## Density of states near the Fermi level, distance to the site's neighbours and change in volume per atom in a set of point defects in crystals that contain indium

Below are 9 point defects in crystals that contain indium. Their density of states near the Fermi level, distance to the site's neighbours and change in volume per atom come from PBE calculations carried out in VASP 6.6.1.

<table>
<tr><th>crystal</th><th>crystal structure</th><th>defect</th><th>DOS within 0.4 eV of the Fermi level (states/eV per atom)</th><th>mean distance to neighbours (Å)</th><th>change in volume (%)</th></tr>
<tr><td>InN</td><td>rock salt</td><td>12.5% O</td><td>0.09</td><td>2.4084</td><td>2.25</td></tr>
<tr><td>GaInSbAs</td><td>R3m</td><td>Se-doped, cell of 28 atoms</td><td>0.16</td><td>2.7761</td><td>1.55</td></tr>
<tr><td>InCuSe2</td><td>R3m</td><td>7.14% I</td><td>0.23</td><td>3.0223</td><td>2.74</td></tr>
<tr><td>InPt5P</td><td>P4/mmm</td><td>Ag-doped, cell of 28 atoms</td><td>0.33</td><td>2.8751</td><td>-0.45</td></tr>
<tr><td>GaIn4Te5</td><td>R-3m</td><td>20% Br</td><td>0.35</td><td>3.2765</td><td>4.24</td></tr>
<tr><td>In3Pt2Sn</td><td>R3m</td><td>16.7% Ag</td><td>0.38</td><td>2.8004</td><td>-1.70</td></tr>
<tr><td>InAlSb2</td><td>Pmm2</td><td>Zn-doped, cell of 32 atoms</td><td>0.38</td><td>3.0388</td><td>-1.51</td></tr>
<tr><td>AlIn3Sb3As</td><td>Pmmm</td><td>16.7% Cd</td><td>0.51</td><td>3.0647</td><td>-0.51</td></tr>
<tr><td>Nb6AlIn</td><td>Pm-3</td><td>4.17% Ta</td><td>1.25</td><td>3.0499</td><td>-0.02</td></tr>
</table>

Crystals with a higher density of states near the Fermi level mostly have a larger distance to the site's neighbours as well. The tendency does not hold for In3Pt2Sn with 16.7% Ag and InCuSe2 with 7.14% I. Although In3Pt2Sn with 16.7% Ag has the higher density of states near the Fermi level, 0.38 states/eV per atom compared with 0.23 states/eV per atom, its distance to the site's neighbours of 2.8004 Å is smaller than the 3.0223 Å of InCuSe2 with 7.14% I. The distance to the site's neighbours ranges from 2.4084 Å for InN with 12.5% O to 3.2765 Å for GaIn4Te5 with 20% Br.